The table summarizes PET-OMat-S results from UPET 0.3.1 for the change in volume per atom and substitution energy of 10 iron-doped crystals that contain nitrogen.

```
crystal,crystal structure,defect,change in volume (%),substitution energy (eV)
Al6C3N2,R-3m,"Fe-doped, cell of 44 atoms",-0.9,1.7
InAlN2,P3m1,"Fe-doped, +1.6% biaxial strain in the (0001) plane, cell of 36 atoms",0.1,3.6
Al3PN2,P3m1,"Fe-doped, cell of 36 atoms",0.1,2.6
ScAlN2,Cm,"Fe-doped, +1.5% biaxial strain in the (10-10) plane, cell of 36 atoms",0.4,3.4
Ga2InN3,P6_3mc,"Fe-doped, cell of 36 atoms",0.2,2.1
InN,wurtzite,"Fe-doped, cell of 36 atoms",-1.4,1.2
AlN,zinc blende,"Fe-doped, cell of 54 atoms",0.5,4.1
Sr3CrN3,P6_3/m,"Fe-doped, cell of 28 atoms",-0.9,1.3
TiVCN,R3m,"Fe-doped, cell of 28 atoms",-0.6,3.6
HfTi2CN2,Imm2,"Fe-doped, cell of 30 atoms",-0.2,3.6
```

Among these crystals, Fe-doped AlN has the largest change in volume per atom at 0.5 %, while Fe-doped InN has the smallest at -1.4 %. Broadly, crystals with a higher substitution energy also tend to have a larger change in volume per atom. Fe-doped TiVCN does not fit this tendency: its substitution energy is higher than that of Fe-doped Ga2InN3 (3.6 eV against 2.1 eV), yet its change in volume per atom is smaller (-0.6 % against 0.2 %). Taken as a group, the 5 crystals that contain aluminium show a mean change in volume per atom of 0.0 %. For the remaining crystals the mean is -0.6 %. Defect energies are given for neutral defects, with atoms exchanged with the pure elements.